### Table of effective hole mass, effective electron mass and minimum direct gap for crystals that contain phosphorus

The table below lists effective hole mass, effective electron mass and minimum direct gap for 8 crystals that contain phosphorus, calculated with GLLB-SC in GPAW 26.7.0. Structural relaxation was done beforehand with PBE. The mean atomic masses were worked out from the formulas alone.

| crystal | structure | mean atomic mass (u) | hole mass (mₑ) | electron mass (mₑ) | minimum direct gap (eV) |
|---|---|---|---|---|---|
| Cd4PTe2Br | Pmm2 | 102.0 | 0.368 | 0.11 | 0.94 |
| BaPI | Cc | 98.4 | 1.584 | 0.20 | 1.12 |
| Ga3As2P | Cm | 65.0 | 0.155 | 0.06 | 1.17 |
| AlIn4P5 | Imm2 | 64.1 | 0.232 | 0.11 | 1.79 |
| BaCd2P2 | P-3m1 | 84.8 | 0.217 | 0.16 | 1.47 |
| AlP | zinc blende | 29.0 | 0.391 | 0.34 | 4.61 |
| GaPSe4 | I-4 | 69.4 | 0.810 | 0.80 | 3.13 |
| GaAlP2 | Pmc2_1 | 39.7 | 0.388 | 0.32 | 2.58 |

There is a tendency for effective hole mass and effective electron mass to go up together, with some exceptions. The tendency does not hold for BaPI and AlP. Although BaPI has the larger effective hole mass, 1.584 mₑ compared with 0.391 mₑ, its effective electron mass of 0.20 mₑ is smaller than the 0.34 mₑ of AlP. The effective hole mass is largest for BaPI, with 1.584 mₑ, and smallest for Ga3As2P, with 0.155 mₑ.